Crystals that contain germanium: calculated minimum direct gap and mean nearest-neighbour distance

Here we compare 17 crystals that contain germanium in terms of their minimum direct gap and mean nearest-neighbour distance. The values were computed with PBEsol, using Quantum ESPRESSO. Only the mean atomic mass is not a calculated quantity here. It is determined by the chemical formula.

```
crystal        structure  minimum direct gap (eV)  mean nearest-neighbour distance (Å)  mean atomic mass (u)
Si2GeO6             C222                     4.71                                 1.63                  25.0
Si2GeSnO8           Cmmm                     2.52                                 1.82                  31.3
Ge2OF5              C2/m                     3.73                                 1.84                  32.0
TiGeO4             I-4m2                     2.70                                 1.90                  30.7
Ti3GeO8            P-4m2                     2.35                                 1.91                  28.7
GeSiC2             P-4m2                     1.75                                 1.91                  31.2
GeSn2N4           P2_1/m                     0.58                                 1.92                  52.3
CdGeO3              R-3c                     1.11                                 1.97                  46.6
PtGeF6              R-3m                     2.13                                 1.99                  47.7
Si4GeC               P-1                     0.45                                 1.99                  32.8
Sr2HfGeO6          Fm-3m                     4.64                                 2.09                  52.2
SrGaGeH             P3m1                     0.43                                 2.11                  57.7
ZrGe2SnO6         P4/mmm                     1.63                                 2.18                  45.1
Si7Ge              I-42m                     0.55                                 2.36                  33.7
Si3Ge5SnPb            P1                     0.21                                 2.46                  77.3
GeSn4Te4Se           R3m                     0.18                                 2.99                 113.7
Ca2Ge       antifluorite                     0.51                                 3.08                  50.9
```

The mean nearest-neighbour distance and the minimum direct gap broadly run against each other: where the mean nearest-neighbour distance is larger, the minimum direct gap is usually smaller. The tendency breaks down for Sr2HfGeO6 and GeSiC2: Sr2HfGeO6 has the larger mean nearest-neighbour distance of the two (2.09 Å against 1.91 Å), yet its minimum direct gap (4.64 eV) is larger than that of GeSiC2 (1.75 eV).

Calculations of this kind do not tell us whether all of these crystals can be made, and some of them exist only on paper.